This table holds calculated degree of spin polarisation near the Fermi level, elastic constant C33 and net spin moment per atom for 11 crystals that contain cobalt. The method is r2SCAN, and the program is the unnamed code.

```
crystal    structure  degree of spin polarisation (%)  C33 (GPa)  net moment per atom (μB)
Mn4Co3Pd      P4/mmm                             72.7        267                       2.2
Mn4Co3Pt      P4/mmm                             82.5        295                       2.1
Mn4Co3Ni      P4/mmm                             83.7        302                       2.1
Co7Ni2         P-31m                             71.0        425                       1.6
AlFeCo2      Heusler                             32.3        303                       1.3
Co4W            I4/m                             66.9        276                       1.1
CaCoNiSn2      I-4m2                              3.4        121                       0.3
CaCoNiGe2      I-4m2                             16.4        151                       0.2
Sc2AlCo       P4/mmm                             12.2         94                       0.2
Sc2GaCo       P4/mmm                             15.9        118                       0.2
CoPtH6           R-3                             99.9        116                       0.1
```

The elastic constant C33 is mostly higher where the net spin moment per atom is larger. Compare Mn4Co3Pd with AlFeCo2. With 2.2 μB, Mn4Co3Pd has the larger net spin moment per atom (against 1.3 μB), yet its elastic constant C33 of 267 GPa is lower than the 303 GPa of AlFeCo2. Of all entries, Co7Ni2 has the highest elastic constant C33 (425 GPa) and Sc2AlCo the lowest (94 GPa).